### Computed shear modulus and elastic constant C44 of selected crystals that contain lead

We computed the shear modulus and elastic constant C44 of 13 crystals that contain lead with SevenNet-0 in SevenNet 0.13.0. The values are listed below.

```
crystal      structure  shear modulus (GPa)  C44 (GPa)
Rb2PbSeSO6        R-3m                 9.47          7
LaAl2Pb2         P-3m1                12.84         10
SnPb6Se7           R-3                18.13         31
Pb3Se2S          P-3m1                20.15         33
BaPbS2            R-3m                21.49         29
CaNb2PbO6       P4/mmm                53.39         30
ZrNbPb2O6       P4/mmm                58.40         41
Ca2SnPbO6       P4/mmm                64.00         48
Al2SnPbO6           R3                65.82         50
ZrTiPb2O6       P4/mmm                74.56         66
Ba4Sn3PbO12      Im-3m                75.20         72
SrHf2PbO6       P4/mmm                87.36         71
SrHf2PbO6        Fm-3m                88.77         73
```

Of all entries, SrHf2PbO6 (Fm-3m) shows the highest elastic constant C44, at 73 GPa, while Rb2PbSeSO6 shows the lowest elastic constant C44, at 7 GPa. Looking down the table, one sees that the shear modulus mostly follows the elastic constant C44: crystals with a higher elastic constant C44 usually have a higher shear modulus.

SnPb6Se7 is an exception to this trend: its elastic constant C44 is higher than that of BaPbS2 (31 GPa against 29 GPa), yet its shear modulus is lower (18.13 GPa against 21.49 GPa). The comparison of Pb3Se2S with CaNb2PbO6 gives a further counterexample. The elastic constant C44 is higher for Pb3Se2S (33 GPa) than for CaNb2PbO6 (30 GPa), while the shear modulus is lower for Pb3Se2S (20.15 GPa) than for CaNb2PbO6 (53.39 GPa). Averaged over the 3 crystals that contain sulfur, the elastic constant C44 is 23 GPa. For the others, the mean is 49 GPa.